**Table of density of states near the Fermi level and maximum atomic spin moment: crystals of three elements**

The table collects calculated density of states near the Fermi level and maximum atomic spin moment for 16 crystals of three elements. The method was PBE, and the program VASP.

| crystal | DOS within 0.2 eV of the Fermi level (states/eV per atom) | max. spin moment of an atom (μB) |
|---|---|---|
| Gd2MgGe2 (P4/mbm) | 0.3 | 6.81 |
| LaNiO3 (R-3c) | 0.3 | 0.39 |
| ZnCuO2 (P-6m2) | 0.5 | 0.09 |
| Co3InN (Pm-3m) | 0.6 | 0.95 |
| MnPtGe (P6_3/mmc) | 0.6 | 3.53 |
| TaCrP2 (P3m1) | 0.7 | 1.71 |
| YCo2Pb2 (I4/mmm) | 0.8 | 0.78 |
| FeCo2Pt2 (I4/mmm) | 0.9 | 2.74 |
| MnNi4Cu3 (I4/mmm) | 0.9 | 3.33 |
| Co3Ni4Cu3 (P4mm) | 1.0 | 1.70 |
| Co3Ni2W2 (I4mm) | 1.1 | 1.74 |
| AlCoAg2 (Heusler) | 1.1 | 1.38 |
| Co2NiAg (I4/mmm) | 1.3 | 1.77 |
| MnNi3Pt4 (P4mm) | 1.4 | 3.60 |
| Ni2PdPt (Pmmm) | 1.5 | 0.77 |
| TmYAg2 (Heusler) | 2.4 | 1.33 |

Averaged over the 3 crystals that contain silver, the density of states near the Fermi level is 1.6 states/eV per atom. Over the remaining crystals it is 0.8 states/eV per atom. The maximum atomic spin moment and the density of states near the Fermi level of these crystals do not appear to be related in any clear way.